We calculated the Fermi velocity and basal-plane Drude plasma energy of 17 crystals of space group I4/mmm with PBEsol, using the unnamed plane-wave code, and list them in the following table.

```
crystal,mean Fermi velocity (×10⁵ m/s),basal-plane Drude plasma energy (eV)
VNi3,2.7,3.871
ZrF2,2.8,2.502
RbSe2,2.9,1.996
HfAu2,3.0,3.060
Ti2Cu,3.2,3.607
NbNi3,4.0,4.540
LiHf2,4.2,3.902
TaNi3,4.4,4.492
Ta2CuRh,4.6,6.114
TiGa2,4.6,5.457
Ta2Mo,5.1,7.642
TaAl2,5.1,5.948
Nb2W,5.4,8.086
W2Mo,7.4,7.919
Cu3Si,8.9,7.459
Ag3Pd,9.8,7.151
Au,13.4,8.936
```

Crystals with a higher basal-plane Drude plasma energy tend to have a higher Fermi velocity as well. The trend does not hold for Nb2W and Ag3Pd, among others: Nb2W has the higher basal-plane Drude plasma energy of the two (8.086 eV against 7.151 eV) but a lower Fermi velocity (5.4 ×10⁵ m/s against 9.8 ×10⁵ m/s). Down the group, the basal-plane Drude plasma energy does not change in one direction: VNi3 3.871 eV, NbNi3 4.540 eV, TaNi3 4.492 eV. The highest basal-plane Drude plasma energy in the table belongs to Au (8.936 eV), the lowest basal-plane Drude plasma energy to RbSe2 (1.996 eV).